**Comparing crystals of space group P6_322 by volume per atom and lattice parameter c**

The table below lists the volume per atom and lattice parameter c of 6 crystals of space group P6_322, all calculated with PBE in the unnamed code.

\begin{tabular}{lrr}
\hline
crystal & volume per atom (Å³) & c (Å) \\
\hline
SiO2 & 16.203 & 8.63 \\
Al5Mo & 15.473 & 8.89 \\
Al5W & 15.464 & 8.89 \\
TaAl5 & 16.328 & 9.02 \\
NbAl5 & 16.375 & 9.05 \\
GeO2 & 18.190 & 9.29 \\
\hline
\end{tabular}

A larger volume per atom tends to go with a larger lattice parameter c in this table. The trend is not without exceptions. The volume per atom of SiO2 is larger than that of Al5W, 16.203 Å³ compared with 15.464 Å³, but the lattice parameter c of SiO2 is smaller: 8.63 Å against 8.89 Å. No crystal in the table has a lattice parameter c above that of GeO2, which comes to 9.29 Å, and none falls below that of SiO2, at 8.63 Å.